A look at change in volume per atom and distance to the site's neighbours in point defects in crystals that contain oxygen

None of the numbers below were measured. The change in volume per atom and distance to the site's neighbours of these 8 point defects in crystals that contain oxygen were calculated with MACE-MPA-0+D3(BJ) in MACE.

```
crystal,crystal structure,defect,change in volume (%),mean distance to neighbours (Å)
YInO3,R32,"P-doped, cell of 30 atoms",4.453,2.68
CaV2O5,Pmmn,"S-doped, cell of 32 atoms",2.630,2.11
YTaO4,P2_1,"H-doped, cell of 24 atoms",-0.622,2.11
SnSiO4,Cmmm,12.5% N,0.904,2.02
SrTiO3,P4/mmm,"Ta-doped, −0.75% biaxial strain in the (001) plane, cell of 40 atoms",0.773,1.97
ZnSiO3,R-3,"B-doped, cell of 40 atoms",0.556,2.04
GeO2,P3_221,5.56% F,-0.893,1.93
Ba2MgWO6,Fm-3m,"Sb-doped, cell of 40 atoms",4.541,2.22
```

Look down the table and a trend appears: crystals whose change in volume per atom is larger usually have a distance to the site's neighbours that is larger. SnSiO4 with 12.5% N and H-doped YTaO4 go against this trend. SnSiO4 with 12.5% N has the larger change in volume per atom (0.904 % against -0.622 %), yet its distance to the site's neighbours is smaller, at 2.02 Å against 2.11 Å. No crystal in the table exceeds the change in volume per atom of Sb-doped Ba2MgWO6, at 4.541 %, and none falls below that of GeO2 with 5.56% F, at -0.893 %.